The distance to the site's neighbours, change in volume per atom and substitution energy of point defects in crystals that contain aluminium

Below are calculated distance to the site's neighbours, change in volume per atom and substitution energy for 14 point defects in crystals that contain aluminium. The calculations used MACE-MPA-0 and ran in MACE 0.3.16.

<table>
<tr><th>crystal</th><th>crystal structure</th><th>defect</th><th>mean distance to neighbours (Å)</th><th>change in volume (%)</th><th>substitution energy (eV)</th></tr>
<tr><td>GaAlN2</td><td>P3m1</td><td>Sn-doped, cell of 32 atoms</td><td>2.0635</td><td>2.661</td><td>2.03</td></tr>
<tr><td>AlCu6Ir</td><td>P4/mmm</td><td>Ni-doped, cell of 32 atoms</td><td>2.5802</td><td>−0.817</td><td>−0.32</td></tr>
<tr><td>InAlN2</td><td>R3m</td><td>Sn-doped, cell of 28 atoms</td><td>2.0761</td><td>0.112</td><td>−0.37</td></tr>
<tr><td>TiAl2W3C2</td><td>P3m1</td><td>V-doped, cell of 32 atoms</td><td>2.0164</td><td>−0.421</td><td>−1.17</td></tr>
<tr><td>TiAl4Ag2Mo</td><td>P4/mmm</td><td>W-doped, cell of 32 atoms</td><td>2.6883</td><td>0.331</td><td>0.92</td></tr>
<tr><td>AlGaIn2Sb3As</td><td>Cm</td><td>Hg-doped, cell of 32 atoms</td><td>2.7744</td><td>−0.124</td><td>0.53</td></tr>
<tr><td>Al2Ga3InN6</td><td>P3m1</td><td>Hg-doped, cell of 36 atoms</td><td>2.2735</td><td>2.005</td><td>5.86</td></tr>
<tr><td>Al2AsP</td><td>P-4m2</td><td>Cd-doped, cell of 32 atoms</td><td>2.6100</td><td>1.997</td><td>1.25</td></tr>
<tr><td>Sc2AlInN4</td><td>P2/m</td><td>Ti-doped, −0.5% biaxial strain in the (001) plane, cell of 32 atoms</td><td>2.1031</td><td>−0.534</td><td>0.40</td></tr>
<tr><td>AlGaInSb3</td><td>Pmm2</td><td>Te-doped, cell of 24 atoms</td><td>2.7748</td><td>−0.009</td><td>−0.07</td></tr>
<tr><td>AlGa</td><td>R-3m</td><td>Sn-doped, cell of 32 atoms</td><td>3.0047</td><td>2.126</td><td>0.42</td></tr>
<tr><td>GaAlP2</td><td>R3m</td><td>As-doped, cell of 28 atoms</td><td>2.4303</td><td>0.972</td><td>0.40</td></tr>
<tr><td>Al4CoNi3</td><td>P4/mmm</td><td>Au-doped, cell of 64 atoms</td><td>2.5956</td><td>1.212</td><td>1.08</td></tr>
<tr><td>Al3Ni</td><td>Cmmm</td><td>Si-doped, cell of 32 atoms</td><td>2.6862</td><td>−0.604</td><td>0.18</td></tr>
</table>

Sn-doped GaAlN2 has the largest change in volume per atom in the table, at 2.661 %. Ni-doped AlCu6Ir has the smallest, at −0.817 %. Sort the crystals by substitution energy, and the change in volume per atom mostly climbs along with it. Not every crystal fits. Ti-doped Sc2AlInN4 has a higher substitution energy than Sn-doped InAlN2, 0.40 eV against −0.37 eV. Yet its change in volume per atom is smaller, −0.534 % against 0.112 %. A further case involves Au-doped Al4CoNi3 and Sn-doped AlGa. With a substitution energy of 1.08 eV, Au-doped Al4CoNi3 is ahead of Sn-doped AlGa, which has 0.42 eV. But the change in volume per atom of Au-doped Al4CoNi3 comes to 1.212 %, and that of Sn-doped AlGa to 2.126 %. So the change in volume per atom of Au-doped Al4CoNi3 is smaller.